Computed mean nearest-neighbour distance and formation energy of crystals of space group Amm2

Calculations with r2SCAN in VASP gave mean nearest-neighbour distance and formation energy for 12 crystals of space group Amm2. The table collects the results.

```
crystal     mean nearest-neighbour distance (Å)  formation energy (eV/atom)
ZnCd3Te4                                   2.75                      -0.552
TaW3Mo2                                    2.74                      -0.069
La2Pd4As3P                                 2.61                      -1.026
CdSnP2                                     2.51                      -0.087
NaLiNb2Se6                                 2.47                      -0.849
Hf3Nb5N8                                   2.18                      -1.523
Ba2TaBiO6                                  2.15                      -2.684
Nb3CN2                                     2.09                      -1.043
MgGeSnO5                                   1.93                      -2.087
TiFeBi2O6                                  1.93                      -1.891
Sc3Al2BN6                                  1.85                      -1.308
Ta3VO10                                    1.82                      -2.847
```

The table shows a tendency. As the mean nearest-neighbour distance grows, the formation energy mostly grows as well. The tendency fails for Ba2TaBiO6 and Sc3Al2BN6. The mean nearest-neighbour distance is 2.15 Å for Ba2TaBiO6 and 1.85 Å for Sc3Al2BN6. The formation energy is -2.684 eV/atom for Ba2TaBiO6 and -1.308 eV/atom for Sc3Al2BN6, so that of Ba2TaBiO6 is lower. Hf3Nb5N8 and Nb3CN2 form another exception. Hf3Nb5N8 has the larger mean nearest-neighbour distance of the two, at 2.18 Å against 2.09 Å. Its formation energy, however, is lower than that of Nb3CN2, at -1.523 eV/atom against -1.043 eV/atom.